**Comparison of formation energy, density and mean nearest-neighbour distance across crystals of space group P2/m**

The table below lists the formation energy, density and mean nearest-neighbour distance of 9 crystals of space group P2/m, as calculated with r2SCAN in VASP 6.6.1. The column of mean atomic masses was derived from the formulas, not from the calculations.

```json
[
  {"crystal": "Y2Sc2AlInN6", "formation energy (eV/atom)": -1.4769, "density (g/cm³)": 5.54, "mean nearest-neighbour distance (Å)": 2.265, "mean atomic mass (u)": 41},
  {"crystal": "ScAl2GaN4", "formation energy (eV/atom)": -1.2886, "density (g/cm³)": 4.99, "mean nearest-neighbour distance (Å)": 2.065, "mean atomic mass (u)": 28},
  {"crystal": "HfPtTe2Se2", "formation energy (eV/atom)": -0.7156, "density (g/cm³)": 8.07, "mean nearest-neighbour distance (Å)": 2.642, "mean atomic mass (u)": 131},
  {"crystal": "VMo3N4", "formation energy (eV/atom)": -0.7015, "density (g/cm³)": 8.47, "mean nearest-neighbour distance (Å)": 2.122, "mean atomic mass (u)": 49},
  {"crystal": "Ti4Si3Ge", "formation energy (eV/atom)": -0.5086, "density (g/cm³)": 4.86, "mean nearest-neighbour distance (Å)": 2.614, "mean atomic mass (u)": 44},
  {"crystal": "SrNb2C2", "formation energy (eV/atom)": -0.0332, "density (g/cm³)": 5.61, "mean nearest-neighbour distance (Å)": 2.217, "mean atomic mass (u)": 59},
  {"crystal": "Mg3Al5", "formation energy (eV/atom)": 0.0296, "density (g/cm³)": 2.39, "mean nearest-neighbour distance (Å)": 2.887, "mean atomic mass (u)": 26},
  {"crystal": "Al6Cu2Ag", "formation energy (eV/atom)": 0.0474, "density (g/cm³)": 4.29, "mean nearest-neighbour distance (Å)": 2.527, "mean atomic mass (u)": 44},
  {"crystal": "Ga3SbP2", "formation energy (eV/atom)": 0.0684, "density (g/cm³)": 5.68, "mean nearest-neighbour distance (Å)": 2.596, "mean atomic mass (u)": 65}
]
```

The highest density in the table is found for VMo3N4, at 8.47 g/cm³, and the lowest density for Mg3Al5, at 2.39 g/cm³. A tendency can be seen in the table: where the density is higher, the mean atomic mass is usually higher too.

Exceptions do occur. For ScAl2GaN4, a density of 4.99 g/cm³ is found together with a mean atomic mass of 28 u, and for Al6Cu2Ag, a density of 4.29 g/cm³ together with a mean atomic mass of 44 u. Thus ScAl2GaN4 has the higher density, but its mean atomic mass is lower. The lower density of Al6Cu2Ag compared with ScAl2GaN4 is accounted for entirely by the room its atoms take up, with a volume per atom of 17.09 Å³ against 9.35 Å³. The heavier atoms of Al6Cu2Ag are outweighed by this difference in volume.